We calculated the mean nearest-neighbour distance and longitudinal speed of sound of 14 crystals of three elements with SevenNet-l3i5, using SevenNet 0.13.0, and collect the results in the table below.

\begin{tabular}{lrr}
\hline
crystal & mean nearest-neighbour distance (Å) & longitudinal speed of sound (km/s) \\
\hline
LuNbO4 (P2\_1) & 2.04 & 6.04 \\
Ag2Sb8O21 (C2/m) & 2.04 & 5.90 \\
B5As4P (R3m) & 2.05 & 6.75 \\
Mg3ZnO4 (P4/mmm) & 2.13 & 7.89 \\
Sc4AlN5 (I4/mmm) & 2.14 & 9.70 \\
Hf4VC5 (R-3m) & 2.26 & 6.37 \\
Sc4Se3O3 (R32) & 2.31 & 5.46 \\
Sc3CuO (Pm-3m) & 2.34 & 5.74 \\
Al3NiCu (P-3m1) & 2.43 & 6.44 \\
HfCoSi2 (Pmma) & 2.43 & 5.36 \\
MnCo9Pt2 (P-3m1) & 2.51 & 5.14 \\
Ta5NbFe7 (R3m) & 2.57 & 4.94 \\
NiCu5Sn2 (Pmm2) & 2.62 & 4.11 \\
La3InO (Pm-3m) & 2.77 & 3.58 \\
\hline
\end{tabular}

A larger mean nearest-neighbour distance is, for most of the crystals, accompanied by a lower longitudinal speed of sound. Comparing Sc4AlN5 and LuNbO4 shows a deviation from this behaviour, since Sc4AlN5 combines a larger mean nearest-neighbour distance (2.14 Å against 2.04 Å) with a longitudinal speed of sound that is higher (9.70 km/s against 6.04 km/s).